Below are 14 point defects in crystals that contain tellurium with their maximum shift of a host atom, defect formation energy and outward shift of the neighbours. Each value was computed in MACE at the MACE-MPA-0+D3(BJ) level.

| crystal | crystal structure | defect | max. shift of a host atom (Å) | defect formation energy (eV) | mean outward shift of neighbours (Å) |
|---|---|---|---|---|---|
| Mo2TeSe2S | P3m1 | Se-on-Te antisite, cell of 24 atoms | 0.023 | −0.8 | 0.00 |
| In4TeSeS2 | P3m1 | In-on-Se antisite, cell of 32 atoms | 0.064 | 2.3 | −0.06 |
| WMoTeS3 | Imm2 | W-on-Mo antisite (site 2 of 2), cell of 24 atoms | 0.067 | 0.2 | −0.01 |
| Al2TeSe | – | Te-on-Se antisite, sheet, cell of 36 atoms | 0.096 | 0.6 | 0.07 |
| Zn6Te2Se3S | P3m1 | Zn vacancy (site 5 of 6), cell of 35 atoms | 0.190 | 2.6 | 0.02 |
| SrCaTeS | R3m | S-on-Te antisite, cell of 28 atoms | 0.190 | −1.0 | −0.16 |
| CdAg2GeTe4 | I-4 | Cd-on-Ge antisite, cell of 32 atoms | 0.240 | 0.2 | 0.14 |
| Na2Zn3Te4 | P-43m | Na vacancy (site 1 of 2), cell of 35 atoms | 0.275 | 1.1 | −0.28 |
| MgCdTe2 | P3m1 | Cd vacancy, cell of 35 atoms | 0.276 | 1.6 | −0.25 |
| Zn3Cd3TeSe3S2 | P31m | Cd vacancy, cell of 35 atoms | 0.416 | 2.1 | −0.27 |
| ZnCdTe2 | R3m | Cd vacancy, cell of 27 atoms | 0.422 | 1.4 | −0.36 |
| GaInTeSe | R3m | In vacancy, +1% biaxial strain in the (0001) plane, cell of 27 atoms | 0.915 | 2.0 | −0.57 |
| Ga5InTe6 | Cm | Ga vacancy (site 5 of 5), cell of 35 atoms | 1.107 | 1.4 | −0.29 |
| In2TeSe | Pmn2_1 | In vacancy (site 1 of 4), cell of 31 atoms | 1.569 | 1.7 | −0.43 |

A larger outward shift of the neighbours usually goes with a smaller maximum shift of a host atom in this table. The Cd-on-Ge antisite in CdAg2GeTe4 goes against this. Its outward shift of the neighbours is larger than that of the In-on-Se antisite in In4TeSeS2 (0.14 Å against −0.06 Å). Yet its maximum shift of a host atom is larger (0.240 Å against 0.064 Å). The outward shift of the neighbours spans from −0.57 Å for the In vacancy in GaInTeSe to 0.14 Å for the Cd-on-Ge antisite in CdAg2GeTe4. All defects are taken as neutral. Defect energies refer to exchange of atoms with the pure elements.